# Table of maximum atomic spin moment and gap between filled and empty levels for a set of point defects in crystals that contain tantalum

This report covers 7 point defects in crystals that contain tantalum. Their maximum atomic spin moment and gap between filled and empty levels were obtained from PBE calculations carried out in SIESTA 5.4.2 and are given in the following table.

```
crystal,crystal structure,defect,max. spin moment of an atom (μB),gap between filled and empty levels (eV)
TaNbO5,Pm,"N-doped, cell of 28 atoms",0.60,0.896
LiTaNbAgO6,C2,"Nb interstitial, cell of 31 atoms",0.49,0.146
Li2TaSbO6,R-3,"Ta vacancy, cell of 39 atoms",0.60,0.000
TaNbAl2O8,Cm,"N-doped, cell of 36 atoms",0.69,0.525
Li2TaNbO6,R3,"Sn-doped, cell of 40 atoms",0.11,0.000
Ta2O5,Cmmm,3.33% N,0.66,0.787
Sr2TaAlO6,Fm-3m,"Sr-on-Ta antisite, cell of 40 atoms",0.30,0.000
```

Crystals with a larger gap between filled and empty levels tend to have a larger maximum atomic spin moment as well, although the relation is not strict. N-doped TaNbO5 and N-doped TaNbAl2O8 form an exception: the larger gap between filled and empty levels belongs to N-doped TaNbO5 (0.896 eV, compared with 0.525 eV), whereas its maximum atomic spin moment (0.60 μB) is smaller than that of N-doped TaNbAl2O8 (0.69 μB). Averaged over the 3 crystals that contain lithium, the gap between filled and empty levels is 0.049 eV. For the remaining crystals the mean is 0.552 eV.